### Crystals that contain indium: computed density and bulk modulus

For 10 crystals that contain indium, the density and bulk modulus were calculated with PET-MAD-S 1.6 using UPET. The values are given below. Calculations of this kind do not show whether all of these crystals can actually be made, and some of them exist only on paper.

| crystal | structure | density (g/cm³) | bulk modulus (GPa) |
|---|---|---|---|
| Al2InB3N6 | Cm | 4.37 | 203.87 |
| Al3In3Sb5P | P3m1 | 4.83 | 49.77 |
| Al2GaInN4 | Pm | 5.16 | 185.46 |
| Al2In2BiAs3 | Pm | 5.36 | 54.58 |
| In3Sb2P | P3m1 | 5.40 | 48.10 |
| SrIn2 | P6/mmm | 5.56 | 33.86 |
| ScGa6InN8 | P-42m | 5.85 | 174.39 |
| GaIn3As2N2 | Pm | 6.16 | 87.84 |
| Ga2InN3 | P-3m1 | 7.85 | 223.55 |
| In2Ag3Au3 | Pmm2 | 12.55 | 79.25 |

No consistent tendency linking bulk modulus to density can be made out from these data. The highest density in the table is found for In2Ag3Au3 (12.55 g/cm³), and the lowest density for Al2InB3N6 (4.37 g/cm³).